Calculations with WC in SIESTA gave the density, formation energy and lattice parameter a of 9 crystals of the Cu3Au type, which are collected in the table below. The mean atomic mass did not come from the calculations. It was obtained directly from the formula of each crystal.

| crystal | density (g/cm³) | mean atomic mass (u) | formation energy (eV/atom) | a (Å) |
|---|---|---|---|---|
| AlCu3 | 7.55 | 54 | −0.206 | 3.63 |
| Zn3Al | 6.51 | 56 | −0.019 | 3.85 |
| PdRh3 | 12.39 | 104 | 0.099 | 3.82 |
| Ag3Pd | 10.99 | 108 | −0.046 | 4.02 |
| Ag3Pt | 13.17 | 130 | 0.017 | 4.03 |
| Ag3Bi | 11.05 | 133 | 0.081 | 4.31 |
| FeAu3 | 16.58 | 162 | 0.223 | 4.02 |
| Pt3Ru | 19.41 | 172 | 0.064 | 3.89 |
| SrPb3 | 9.55 | 177 | −0.437 | 4.98 |

The table showed a tendency for the lattice parameter a to be larger in crystals where the mean atomic mass was higher. One exception was Pt3Ru, whose mean atomic mass of 172 u was higher than the 130 u of Ag3Pt, while its lattice parameter a, 3.89 Å, was smaller than that of Ag3Pt, 4.03 Å. No crystal in the table exceeded SrPb3 in lattice parameter a (4.98 Å), and none fell below AlCu3 (3.63 Å).